Calculated mean nearest-neighbour distance, density of states near the Fermi level, band gap and surface energy for films with (11-20) faces

We take 13 films with (11-20) faces and compare their mean nearest-neighbour distance, density of states near the Fermi level, band gap and surface energy, calculated with PBE using the unnamed code.

| crystal | crystal structure | film | mean nearest-neighbour distance (Å) | DOS within 0.2 eV of the Fermi level (states/eV per atom) | band gap (eV) | surface energy (J/m²) |
|---|---|---|---|---|---|---|
| Ba2N(11-20) | R-3m | 6.0 Å | 2.4865 | 0.6 | 0.0 | 0.314 |
| AuPtSn2(11-20) | P-3m1 | 4.3 Å | 2.7121 | 0.3 | 0.0 | 0.532 |
| Al2Ni3Cu3(11-20) | R-3m | 6.1 Å | 2.4459 | 0.6 | 0.0 | 1.619 |
| ZrHf3CN3(11-20) | R3m | 6.5 Å | 2.1484 | 0.5 | 0.0 | 2.894 |
| NbN(11-20) | WC type | 13.3 Å | 2.1843 | 0.4 | 0.0 | 2.846 |
| Li5Al4(11-20) | P-3m1 | 8.9 Å | 2.7048 | 0.3 | 0.0 | 0.843 |
| HfNbAlC(11-20) | P-3m1 | 8.0 Å | 2.3098 | 0.7 | 0.0 | 2.403 |
| ZrHf(11-20) | WC type | 16.1 Å | 3.0875 | 0.9 | 0.0 | 1.742 |
| Fe5Ni(11-20) | R-3m | 3.9 Å | 2.3427 | 1.1 | 0.0 | 1.267 |
| TiNb3N4(11-20) | P-6m2 | 5.9 Å | 2.0796 | 0.6 | 0.0 | 2.665 |
| Al2In2CoAu(11-20) | R-3m | 6.3 Å | 2.5129 | 0.6 | 0.0 | 0.967 |
| TiTaC2(11-20) | R-3m | 9.4 Å | 2.1342 | 0.4 | 0.0 | 3.545 |
| AlAg(11-20) | R-3m | 13.3 Å | 2.7682 | 0.4 | 0.0 | 0.809 |

ZrHf(11-20) has the largest mean nearest-neighbour distance in the table, 3.0875 Å, while TiNb3N4(11-20) has the smallest, 2.0796 Å. Crystals with a higher surface energy tend to have a smaller mean nearest-neighbour distance, though not in every case. The trend fails for ZrHf(11-20) and Ba2N(11-20). ZrHf(11-20) leads in surface energy, 1.742 J/m² to 0.314 J/m², and yet its mean nearest-neighbour distance of 3.0875 Å is larger than the 2.4865 Å of Ba2N(11-20).